Defect formation energy, gap between filled and empty levels, outward shift of the neighbours and maximum shift of a host atom of point defects in crystals that contain aluminium

We ran r2SCAN calculations in the unnamed plane-wave code on 11 point defects in crystals that contain aluminium, and the table shows the resulting defect formation energy, gap between filled and empty levels, outward shift of the neighbours and maximum shift of a host atom.

| crystal | crystal structure | defect | defect formation energy (eV) | gap between filled and empty levels (eV) | mean outward shift of neighbours (Å) | max. shift of a host atom (Å) |
|---|---|---|---|---|---|---|
| AlIn6As7 | Cm | As vacancy (site 2 of 7), cell of 27 atoms | 2.783 | 0.0 | -0.2 | 0.637 |
| AlIn3P4 | P-43m | Al-on-In antisite, cell of 32 atoms | -0.670 | 1.7 | -0.1 | 0.145 |
| Al2O3 | R3m | O vacancy (site 1 of 3), cell of 34 atoms | 6.175 | 3.9 | -0.1 | 0.120 |
| AlInAsP | R3m | As vacancy (next to 3 Al and 1 In), cell of 31 atoms | 4.033 | 0.0 | -0.1 | 0.723 |
| AlGa4In3P8 | Pm | In vacancy (site 1 of 3), cell of 31 atoms | 4.399 | 0.0 | -0.1 | 0.303 |
| Al2GaInO6 | R3 | Al-on-Ga antisite, cell of 40 atoms | -2.928 | 4.0 | -0.1 | 0.063 |
| AlGaO3 | R32 | Al-on-Ga antisite, cell of 40 atoms | -3.085 | 5.1 | -0.1 | 0.063 |
| AlGaSbP | Cm | Al-on-Ga antisite, −1.5% biaxial strain in the (10-10) plane, cell of 36 atoms | -0.113 | 0.6 | 0.0 | 0.028 |
| AlBN2 | Pmc2_1 | N vacancy (next to 2 Al and 2 B), cell of 63 atoms | 4.863 | 0.9 | 0.0 | 0.271 |
| Al2Ga4As3P3 | P1 | P-on-Ga antisite (site 2 of 4), cell of 36 atoms | 3.028 | 0.4 | 0.1 | 0.102 |
| TaNbAl2O8 | Cm | Al vacancy (site 1 of 2), cell of 35 atoms | 13.671 | 0.6 | 0.1 | 0.277 |

Crystals with a larger maximum shift of a host atom mostly have a smaller gap between filled and empty levels, although the trend is not strict. One exception to this is the O vacancy in Al2O3, which has a larger maximum shift of a host atom than the Al-on-Ga antisite in AlGaSbP (0.120 Å against 0.028 Å), yet its gap between filled and empty levels of 3.9 eV is larger than the 0.6 eV of the Al-on-Ga antisite in AlGaSbP. A further exception is found in the N vacancy in AlBN2 and the P-on-Ga antisite in Al2Ga4As3P3, where the N vacancy in AlBN2 has the larger maximum shift of a host atom of the two (0.271 Å versus 0.102 Å) while its gap between filled and empty levels (0.9 eV) is larger than that of the P-on-Ga antisite in Al2Ga4As3P3 (0.4 eV). For the 4 crystals that contain oxygen, the gap between filled and empty levels averages 3.4 eV, whereas the other crystals come to 0.5 eV on average.

These energies describe neutral defects, where atoms are exchanged with the pure elements.